The table lists the minimum direct gap, mean nearest-neighbour distance and effective electron mass of 7 crystals of space group C2/m, calculated at the PBE+U level with SIESTA.

```
crystal    minimum direct gap (eV)  mean nearest-neighbour distance (Å)  electron mass (mₑ)
La2YCu3O6                     2.93                               1.9863                 0.8
Nb2O5                         2.68                               1.8730                 0.6
ScAlCu2O4                     2.19                               1.9130                 0.6
YAl2Cu3O6                     1.94                               1.9276                 0.6
ScInCu2O4                     1.29                               1.9467                 0.5
AlGaCu2O4                     1.66                               1.9108                 0.4
TaSbO5                        1.26                               1.9526                 0.4
```

The present results reveal no clear association between effective electron mass and mean nearest-neighbour distance. The largest mean nearest-neighbour distance in the table, 1.9863 Å, belongs to La2YCu3O6, and the smallest, 1.8730 Å, to Nb2O5.